### Crystals of space group R32: shear modulus and elastic constant C11

Below you will find 11 crystals of space group R32, each with its shear modulus and elastic constant C11. These numbers were calculated, not measured: the method is PET-OMat-S, and the program is UPET 0.3.1.

```
crystal    shear modulus (GPa)  C11 (GPa)
Co5Mo3                      62      308.3
VGaO3                       73      315.9
Ni3SeS                      46      195.4
Au5Bi                       20      127.2
Ru5Mo3                      52      351.2
LiTiC2O6                    27      150.8
Fe3Au3O8                    24      172.9
Cr3Mo3Pb2                   40      165.4
Zr3Hf2Al                    35      129.3
Ag5Bi                       18       85.3
Hf3Ga2W3                    26      216.5
```

As a general tendency, the elastic constant C11 is higher where the shear modulus is higher. The trend is not followed by Cr3Mo3Pb2 and Hf3Ga2W3. The shear modulus of Cr3Mo3Pb2 is higher (40 GPa, against 26 GPa for Hf3Ga2W3), while the elastic constant C11 of Cr3Mo3Pb2, at 165.4 GPa, is lower than the 216.5 GPa of Hf3Ga2W3.